# Crystals that contain oxygen compared by volume per atom, elastic constant C11 and elastic constant C12

Here we compare volume per atom, elastic constant C11 and elastic constant C12 for 15 crystals that contain oxygen. The values come from calculations with r2SCAN+D3(BJ), run in VASP.

| crystal | structure | volume per atom (Å³) | C11 (GPa) | C12 (GPa) |
|---|---|---|---|---|
| TeO2 | rutile | 14.3 | 185.0 | 152 |
| PbO2 | rutile | 14.1 | 150.9 | 127 |
| Cu2O | Pn-3m | 12.7 | 137.7 | 126 |
| SiO2 | CdI2 type | 9.3 | 555.5 | 123 |
| BaSnO3 | cubic perovskite | 14.1 | 311.0 | 97 |
| NiO2 | P6_3mc | 9.7 | 382.1 | 97 |
| Ag2O | Pn-3m | 17.6 | 87.7 | 88 |
| In2O | Pn-3m | 20.9 | 88.7 | 52 |
| SrO | rock salt | 17.1 | 194.0 | 48 |
| BaTl2O2 | R-3m | 22.4 | 68.1 | 43 |
| SrTl2O2 | R-3m | 20.7 | 90.0 | 39 |
| Bi2O3 | Fd-3m | 17.5 | 64.8 | 30 |
| HO | P4_12_12 | 7.2 | 70.0 | 17 |
| As2O3 | Fd-3m | 16.2 | 26.1 | 9 |
| SeCO | R3m | 22.7 | 11.3 | 4 |

Compare the two ends. SiO2 shows the highest elastic constant C11, 555.5 GPa. SeCO shows the lowest elastic constant C11, 11.3 GPa. As a rule, a higher elastic constant C12 goes with a higher elastic constant C11. Some crystals may not follow it. One exception is PbO2 compared with NiO2. The elastic constant C12 of PbO2 is higher (127 GPa against 97 GPa). Its elastic constant C11, 150.9 GPa, is still lower than the 382.1 GPa of NiO2.